### A table of volume per atom, effective hole mass and density for crystals that contain aluminium

We calculated the volume per atom, effective hole mass and density of 13 crystals that contain aluminium with r2SCAN, using the unnamed code, and collected the results in the table.

| crystal | structure | volume per atom (Å³) | hole mass (mₑ) | density (g/cm³) |
|---|---|---|---|---|
| Al5InP6 | Cm | 21.3 | 0.36 | 2.8 |
| Al5As2P3 | I-4m2 | 21.5 | 0.36 | 2.9 |
| GaAlP2 | Cm | 20.8 | 0.32 | 3.2 |
| CaAlAsO | P6_3mc | 18.5 | 0.35 | 3.5 |
| Al2Ga4P5N | C2 | 18.4 | 0.30 | 3.8 |
| Sc5AlN6 | C2/m | 10.9 | 0.36 | 4.3 |
| AlIn4As2P3 | R3m | 25.7 | 0.16 | 4.7 |
| Al2InSb3 | Cm | 31.2 | 0.15 | 4.7 |
| Al3Ga4Sb7 | R3m | 29.1 | 0.11 | 4.9 |
| SrAl2SnO6 | I-42m | 10.3 | 1.27 | 5.7 |
| AlAuS2 | I-42d | 20.8 | 0.77 | 5.7 |
| AlAgHg2Te4 | I-42m | 33.0 | 0.24 | 6.6 |
| LaHfAlPbO6 | F-43m | 12.3 | 0.89 | 8.7 |

Start with the extremes: the effective hole mass is largest for SrAl2SnO6, at 1.27 mₑ, and smallest for Al3Ga4Sb7, at 0.11 mₑ. Crystals with a larger volume per atom mostly have a smaller effective hole mass.

Not every pair follows this. For Al5InP6 and Al2Ga4P5N the volume per atom is 21.3 Å³ and 18.4 Å³, and the effective hole mass is 0.36 mₑ and 0.30 mₑ, so Al5InP6 has the larger volume per atom but the larger effective hole mass. Likewise, Al5As2P3 has a larger volume per atom than GaAlP2 (21.5 Å³ and 20.8 Å³), while its effective hole mass is larger (0.36 mₑ and 0.32 mₑ). The 3 crystals that contain oxygen have a mean effective hole mass of 0.84 mₑ, the others one of 0.31 mₑ.